Using PBE in SIESTA, we calculated the density, volume per atom and lattice parameter c of 6 crystals of space group I4mm that contain selenium, and the results are listed below.

```
crystal     density (g/cm³)  volume per atom (Å³)   c (Å)
TaNbSe5               3.964                  40.0  11.896
HfWSe5                4.421                  40.6  12.090
TaVSe5                3.919                  37.9  11.727
FeCo8Se3S5            6.128                  14.7  10.184
VMoSe5                3.509                  36.6  11.560
TaSbSe5               3.490                  47.4  14.956
```

For lattice parameter c, the extremes are TaSbSe5 (14.956 Å), with the largest value, and FeCo8Se3S5 (10.184 Å), with the smallest value. If you sort by volume per atom or by lattice parameter c, you get the same list of crystals from top to bottom. The 3 crystals that contain tantalum have a mean lattice parameter c of 12.860 Å. The rest average 11.278 Å.